The table below lists surface energy and mean nearest-neighbour distance for 13 films that contain niobium, calculated with PET-MAD-S 1.6 in UPET.

```
crystal,crystal structure,film,surface energy (J/m²),mean nearest-neighbour distance (Å)
LiNbO3(11-20),R3c,5.1 Å,1.0,1.85
TaNb4N5(001),I4/m,8.7 Å,1.2,2.16
NbAs2(100),C2/m,16.4 Å,1.5,2.62
Ti4NbN5(100),I4/m,6.8 Å,1.8,2.00
HfNbAl6(010),C2/m,7.8 Å,2.0,2.67
TiNbInC(11-20),P-6m2,6.3 Å,2.3,2.29
Ta2NbSi6(001),C222,19.7 Å,2.4,2.56
NbP(11-20),WC type,6.7 Å,2.5,2.48
TaNb3N4(100),Imm2,7.4 Å,2.6,2.12
TaNbC2(11-20),P-6m2,7.5 Å,2.9,2.14
Sc2TaNbN4(11-20),P-6m2,4.6 Å,3.1,2.04
NbW(100),Cmmm,4.8 Å,3.4,2.68
TiNbC2(11-20),R-3m,6.2 Å,3.6,2.07
```

Mean nearest-neighbour distance and surface energy do not appear to be connected in any clear way here. TiNbC2(11-20) has the highest surface energy here, at 3.6 J/m², and LiNbO3(11-20) the lowest, at 1.0 J/m². The mean nearest-neighbour distance hardly separates HfNbAl6(010) (2.67 Å) from NbW(100) (2.68 Å), while the surface energy does: 2.0 J/m² compared with 3.4 J/m². Among the 3 crystals that contain carbon, the mean surface energy is 2.9 J/m², compared with 2.1 J/m² for the remaining ones.